We consider 8 crystals that contain oxygen. For each of them, band gap, volume per atom, effective hole mass and density were calculated with revPBE+D3(BJ), using Quantum ESPRESSO.

```
crystal,band gap (eV),volume per atom (Å³),hole mass (mₑ),density (g/cm³)
MgO (rock salt),5.0,9.23,0.9,3.62
BaO (rock salt),2.2,21.47,1.1,5.93
Ca4S3O (Pm-3m),2.2,20.36,0.8,2.78
Ca4SO3 (Pm-3m),2.9,16.16,0.8,3.09
CaO (rock salt),3.7,13.65,0.9,3.41
SrO (rock salt),3.4,17.10,0.9,5.03
MgZnO2 (R-3m),2.4,9.56,1.2,5.28
SiGeO4 (Cmmm),3.1,8.67,1.3,5.26
```

The effective hole mass and the density go roughly hand in hand here. A larger effective hole mass generally comes with a higher density. SiGeO4 and BaO run against this tendency. Although SiGeO4 has the larger effective hole mass (1.3 mₑ, compared with 1.1 mₑ for BaO), its density of 5.26 g/cm³ is lower than the 5.93 g/cm³ of BaO.

Measured band gaps are usually larger than those calculated with revPBE+D3(BJ).